For 7 crystals that contain manganese, the net spin moment per atom and mean nearest-neighbour distance were calculated with mBEEF, using VASP 6.6.1, and are summarised in the table.

| crystal | structure | net moment per atom (μB) | mean nearest-neighbour distance (Å) |
|---|---|---|---|
| Mn2AlAgO4 | I-42m | 1.25 | 1.9190 |
| MnAlCdAgO4 | I-4 | 0.62 | 1.9377 |
| Ti2MnAl2FePd2 | P-4m2 | 0.12 | 2.6000 |
| MnIr | P4/mmm | 0.00 | 2.6172 |
| MnNi4Ge3 | Im-3m | 0.56 | 2.5025 |
| Mn2C | I4/mcm | 1.38 | 2.1191 |
| MnCo2Ge | Heusler | 1.25 | 2.4477 |

The net spin moment per atom is largest for Mn2C, with 1.38 μB, and smallest for MnIr, with 0.00 μB. A larger mean nearest-neighbour distance mostly goes with a smaller net spin moment per atom. An exception is seen for Mn2C and Mn2AlAgO4: Mn2C has the larger mean nearest-neighbour distance of the two (2.1191 Å against 1.9190 Å), yet its net spin moment per atom is larger (1.38 μB against 1.25 μB).